Electron affinity, ionisation energy and mean nearest-neighbour distance of films with (100) faces that contain nitrogen

Here 6 films with (100) faces that contain nitrogen are set side by side by their electron affinity, ionisation energy and mean nearest-neighbour distance. Every value was computed with WC using SIESTA.

| crystal | crystal structure | film | electron affinity (eV) | ionisation energy (eV) | mean nearest-neighbour distance (Å) |
|---|---|---|---|---|---|
| ScAlInN3(100) | – | 10 Å, Sc at the surface | 1.5 | 3.11 | 1.97 |
| Y2Si3N4O3(100) | P-42_1m | 7.6 Å | 2.9 | 4.31 | 1.74 |
| AlInSbN3(100) | – | 10 Å, Sb at the surface | 3.0 | 4.90 | 1.98 |
| AlIn2N3(100) | – | 10 Å, In at the surface | 4.3 | 5.22 | 1.98 |
| In3As2N(100) | Imm2 | 4.0 Å | 3.6 | 5.25 | 2.27 |
| AlGaInN3(100) | – | 10 Å, Ga at the surface | 4.5 | 5.58 | 1.95 |

As a rule, crystals with a larger electron affinity here also have a higher ionisation energy, though the pattern is not without exceptions. The comparison between AlIn2N3(100) and In3As2N(100) breaks the pattern. The electron affinity is 4.3 eV for AlIn2N3(100) and 3.6 eV for In3As2N(100), but the ionisation energy of AlIn2N3(100), 5.22 eV, is lower than the 5.25 eV found for In3As2N(100). ScAlInN3(100) has the lowest ionisation energy in the table (3.11 eV), and AlGaInN3(100) the highest (5.58 eV).